Calculated distance to the site's neighbours, change in volume per atom and substitution energy of antimony-doped crystals

I ran PBEsol calculations in GPAW for 17 antimony-doped crystals, and the table gives the resulting distance to the site's neighbours, change in volume per atom and substitution energy.

\begin{tabular}{lrrrrr}
\hline
crystal & crystal structure & defect & mean distance to neighbours (Å) & change in volume (\%) & substitution energy (eV) \\
\hline
GeSn2Te2Se & P3m1 & Sb-doped, cell of 24 atoms & 2.98 & -0.96 & 0.611 \\
SnF2 & P4\_12\_12 & Sb-doped, cell of 24 atoms & 2.15 & -0.13 & 2.206 \\
Hf3Sn3N8 & R-3m & Sb-doped, cell of 28 atoms & 2.15 & 0.25 & 0.811 \\
Ge6SnC & P3m1 & Sb-doped, cell of 32 atoms & 2.37 & 0.48 & 0.960 \\
Si4Ge3C & R3m & Sb-doped, +3\% biaxial strain in the (111) plane, cell of 32 atoms & 2.31 & 1.01 & 0.681 \\
Se & P3\_121 & Sb-doped, cell of 27 atoms & 2.67 & 1.02 & -0.004 \\
Ge2TeS & Cm & Sb-doped, cell of 36 atoms & 2.97 & 1.16 & 0.625 \\
TaNbW2C4 & P3m1 & Sb-doped, cell of 32 atoms & 2.31 & 1.54 & 6.575 \\
SrAlSi & P-6m2 & Sb-doped, cell of 24 atoms & 2.64 & 1.55 & 0.004 \\
Si5SnC6 & P3m1 & Sb-doped, cell of 48 atoms & 2.08 & 1.63 & 1.276 \\
Si3Ge5Sn3C & P3m1 & Sb-doped, cell of 36 atoms & 2.67 & 1.65 & 0.857 \\
Ga5BAs6 & Pmm2 & Sb-doped, cell of 24 atoms & 2.58 & 1.95 & 0.620 \\
Si3Ge5 & R3m & Sb-doped, cell of 32 atoms & 2.63 & 2.10 & 0.789 \\
SiGe3 & P6\_3mc & Sb-doped, cell of 32 atoms & 2.63 & 2.14 & 0.678 \\
Ge & diamond & Sb-doped, cell of 32 atoms & 2.65 & 2.21 & 0.849 \\
Mg2Ge & antifluorite & Sb-doped, cell of 24 atoms & 2.93 & 2.23 & 0.016 \\
CoNi3Si8 & Pmmm & Sb-doped, cell of 24 atoms & 2.45 & 4.27 & 1.942 \\
\hline
\end{tabular}

As a rule, though not without exceptions, a higher substitution energy goes together with a smaller distance to the site's neighbours in this table. One departure from the trend: Sb-doped Si3Ge5Sn3C has a higher substitution energy than Sb-doped Ga5BAs6 (0.857 eV versus 0.620 eV), while its distance to the site's neighbours is larger (2.67 Å versus 2.58 Å). Sb-doped CoNi3Si8 and Sb-doped Hf3Sn3N8 form a further exception: Sb-doped CoNi3Si8 has the higher substitution energy (1.942 eV against 0.811 eV), yet its distance to the site's neighbours of 2.45 Å is larger than the 2.15 Å of Sb-doped Hf3Sn3N8. The distance to the site's neighbours ranges from 2.08 Å for Sb-doped Si5SnC6 to 2.98 Å for Sb-doped GeSn2Te2Se. For the defects, which are neutral, the energies are referenced to the pure elements as the source and sink of atoms.